For 14 crystals that contain tin, the volumes per atom given here were computed with GFN1-xTB, using tblite. The mean atomic mass needs no calculation of this kind, since it is fixed by the formula of each crystal.

```
crystal     structure  mean atomic mass (u)  volume per atom (Å³)
Ge7Sn5             P3                  91.8                  27.4
Ge6SnPb          P3m1                  95.2                  27.1
Ge2Sn              Cm                  88.0                  26.9
Ge3Sn           P-3m1                  84.1                  26.3
Si2Ge7Sn3          Cm                  76.7                  25.7
Ge9Sn             R3m                  77.2                  25.1
SiGe8Sn            Cm                  72.8                  24.7
Si2Ge5Sn           Cm                  67.3                  24.5
Si3Ge4Sn          R3m                  61.7                  24.2
Si4Sn            Imma                  46.2                  23.7
Si4Ge5Sn2C         Cm                  60.4                  21.7
Si6SnC            R3m                  37.4                  19.8
Si7Ge4SnC4       P3m1                  40.9                  17.0
Si7SnC4          P3m1                  30.3                  14.2
```

On the whole, the volume per atom follows the mean atomic mass. Where the mean atomic mass is higher, the volume per atom is usually larger too. Not every pair follows it, however. For Ge6SnPb the mean atomic mass is 95.2 u and for Ge7Sn5 it is 91.8 u, so Ge6SnPb has the higher mean atomic mass, but its volume per atom of 27.1 Å³ is smaller than the 27.4 Å³ found for Ge7Sn5. Taking only the 4 crystals that contain carbon, the volume per atom averages 18.2 Å³, whereas the others average 25.6 Å³. Of the crystals in the table, Ge7Sn5 has the largest volume per atom, at 27.4 Å³, and Si7SnC4 has the smallest, at 14.2 Å³.